Shown below are 6 crystals of two elements with their density, volume per atom, bulk modulus and shear modulus. All values were calculated with vdW-DF-cx+U using VASP.

\begin{tabular}{lrrrrr}
\hline
crystal & structure & density (g/cm³) & volume per atom (Å³) & bulk modulus (GPa) & shear modulus (GPa) \\
\hline
ZrO2 & fluorite & 6.25 & 10.920 & 252 & 108.8 \\
HfO2 & fluorite & 10.96 & 10.627 & 269 & 119.0 \\
FeAs2 & Pnnm & 7.63 & 14.931 & 139 & 117.2 \\
VO2 & fluorite & 5.15 & 8.911 & 260 & 110.1 \\
OsAs2 & Pnnm & 11.02 & 17.074 & 180 & 124.0 \\
CeO2 & fluorite & 7.04 & 13.534 & 197 & 81.7 \\
\hline
\end{tabular}

- Of the crystals in the table, OsAs2 has the highest density at 11.02 g/cm³, and VO2 has the lowest, at 5.15 g/cm³.
- The density generally follows the shear modulus. A higher shear modulus usually comes with a higher density, though not in every case.
- VO2 and CeO2 go against this tendency. The shear modulus of VO2 is higher (110.1 GPa against 81.7 GPa), while its density is lower: 5.15 g/cm³ against 7.04 g/cm³.